Longitudinal speed of sound, shear modulus and density of crystals that contain lithium

In this exercise we look at 15 crystals that contain lithium. Their longitudinal speed of sound, shear modulus and density were calculated with r2SCAN, using GPAW, and are listed in the table.

| crystal | longitudinal speed of sound (km/s) | shear modulus (GPa) | density (g/cm³) |
|---|---|---|---|
| LiLaCdP2 (Pmmm) | 4.650 | 37.1 | 5.30 |
| LiZnSb (half-Heusler) | 4.195 | 31.4 | 5.06 |
| Li2Zn2SbP (P-4m2) | 4.913 | 40.1 | 4.50 |
| Li2ZnGe (F-43m) | 5.128 | 46.3 | 4.41 |
| Li2S (P6_3/mmc) | 6.719 | 24.9 | 1.61 |
| LiMgSb (half-Heusler) | 4.202 | 20.4 | 3.99 |
| LiMgAs (half-Heusler) | 5.909 | 40.6 | 3.00 |
| Li2Ga2SiGe (P-4m2) | 5.558 | 48.4 | 4.08 |
| LiIr2Si (Heusler) | 5.468 | 136.3 | 14.37 |
| LiCrRu2 (Heusler) | 6.143 | 82.6 | 8.89 |
| LiScRhSb (F-43m) | 5.268 | 58.6 | 6.94 |
| LiMg (P4/mmm) | 6.254 | 17.7 | 1.28 |
| LiInSn (half-Heusler) | 3.827 | 27.5 | 5.26 |
| Na3LiBr4 (Pm-3m) | 3.646 | 14.7 | 3.26 |
| NaLi5Sb2 (P3m1) | 4.394 | 21.5 | 2.92 |

On the whole, the shear modulus is higher where the density is higher. LiLaCdP2 goes against this tendency. Its density is higher than that of Li2Ga2SiGe (5.30 g/cm³ against 4.08 g/cm³), yet its shear modulus, 37.1 GPa, is lower than the 48.4 GPa of Li2Ga2SiGe. At the top of the range of density is LiIr2Si with 14.37 g/cm³. At the bottom is LiMg with 1.28 g/cm³.